Formation energy, density and mean nearest-neighbour distance for a set of crystals that contain indium

For 8 crystals that contain indium, the formation energy, density and mean nearest-neighbour distance were calculated with r2SCAN using GPAW 26.7.0. The values are given below. The mean atomic mass in the table is not a result of the calculations but follows directly from the formula.

```
crystal,structure,formation energy (eV/atom),density (g/cm³),mean atomic mass (u),mean nearest-neighbour distance (Å)
Nb6InPb,Pm-3,-0.03,9.655,110,2.733
GaIn5Sb6,P3m1,-0.23,5.611,115,2.784
In3Cu5O4,Cm,-0.51,6.352,61,1.925
AlGa3In2Sb6,P3m1,-0.22,5.373,100,2.686
Y3InN4,C2/c,-1.46,6.425,55,2.393
InCu2Pd2SnBi2,P3m1,-0.18,9.955,124,2.690
InF3,Fm-3m,-2.28,7.338,43,2.329
InCuSe2,P3m1,-0.49,5.663,84,2.472
```

On the whole, mean atomic mass increases along with mean nearest-neighbour distance: where the mean nearest-neighbour distance is larger, the mean atomic mass is usually higher too. A counterexample is given by Nb6InPb and InCu2Pd2SnBi2. Although Nb6InPb has the larger mean nearest-neighbour distance (2.733 Å against 2.690 Å), a lower mean atomic mass is obtained for it (110 u against 124 u). Of all entries, GaIn5Sb6 has the largest mean nearest-neighbour distance, at 2.784 Å, while In3Cu5O4 has the smallest mean nearest-neighbour distance, at 1.925 Å.